### Values of mean nearest-neighbour distance, formation energy and longitudinal speed of sound calculated for crystals of four elements

The table lists the mean nearest-neighbour distance, formation energy and longitudinal speed of sound of 13 crystals of four elements, calculated with PET-OMat-S in UPET 0.3.1.

\begin{tabular}{lrrrr}
\hline
crystal & structure & mean nearest-neighbour distance (Å) & formation energy (eV/atom) & longitudinal speed of sound (km/s) \\
\hline
HfTi3AlN3 & P-6m2 & 2.222 & -1.49 & 7.28 \\
HfTi2CN2 & I4/mmm & 2.123 & -1.47 & 7.64 \\
MgZnCd2S4 & Pm & 2.443 & -0.87 & 4.65 \\
Ti2Ni2SiGe & P2\_1/m & 2.420 & -0.74 & 6.46 \\
BaFe2AsP & I4mm & 2.462 & -0.67 & 4.74 \\
TaWMoP3 & P3m1 & 2.478 & -0.66 & 6.21 \\
Zn2Cd4Se3S3 & P3m1 & 2.513 & -0.65 & 3.94 \\
MgCu2SiSe4 & I-42m & 2.388 & -0.53 & 4.52 \\
GaBPN & P3m1 & 1.788 & -0.42 & 8.32 \\
WMoSi2Ge2 & Cm & 2.644 & -0.18 & 6.31 \\
Al2In3Bi2As3 & R3m & 2.654 & -0.10 & 3.56 \\
ZrMnOsW & I-4m2 & 2.729 & -0.09 & 4.66 \\
In3Ni6CuAg2 & P-6m2 & 2.560 & 0.08 & 4.33 \\
\hline
\end{tabular}

The formation energy ranges from -1.49 eV/atom for HfTi3AlN3 to 0.08 eV/atom for In3Ni6CuAg2. Ordered by formation energy, the crystals fall roughly into the same order of mean nearest-neighbour distance. Compared with MgZnCd2S4, GaBPN has a higher formation energy (-0.42 eV/atom against -0.87 eV/atom) but a smaller mean nearest-neighbour distance (1.788 Å against 2.443 Å), contrary to the trend. Averaged over the 3 crystals that contain titanium, the formation energy is -1.23 eV/atom, against -0.41 eV/atom for the rest.

Not all of these crystals need be realizable, since calculations of this kind do not address synthesis, and some exist only on paper.